This table contains elastic constant C11, maximum zone-centre phonon frequency without LO shift and density of 11 crystals of three elements, computed at the SevenNet-l3i5 level with SevenNet.

```
crystal            C11 (GPa)  max. phonon at Γ, no LO shift (cm⁻¹)  density (g/cm³)
Na2InSn (F-43m)         19.1                                   135            4.256
KCuCl2 (P4/mmm)         43.2                                   262            2.982
Cu2BrCl (P3m1)          59.5                                   215            4.706
LiAg2As (Heusler)       64.2                                   276            7.145
MnCd4S5 (P3m1)          74.0                                   296            4.344
Ga7As5N2 (R3m)          95.2                                   466            5.275
Fe3Co10Pt (P3m1)       192.4                                   382           10.132
NiPt2Sn (P4/mmm)       238.4                                   187           15.040
CeIr3B (Pm-3m)         308.9                                   342           15.374
TiMoC (P3m1)           310.3                                   619            6.795
TaNbN2 (P321)          387.1                                   656           10.700
```

In general, the density is higher where the elastic constant C11 is higher. An exception is seen for Ga7As5N2 and LiAg2As: Ga7As5N2 has the higher elastic constant C11 of the two (95.2 GPa against 64.2 GPa), yet its density is lower (5.275 g/cm³ against 7.145 g/cm³). The crystals CeIr3B and TiMoC have nearly the same elastic constant C11 (308.9 GPa and 310.3 GPa) but clearly different values of density (15.374 g/cm³ and 6.795 g/cm³). The density is highest for CeIr3B and lowest for KCuCl2, with values of 15.374 g/cm³ and 2.982 g/cm³ respectively.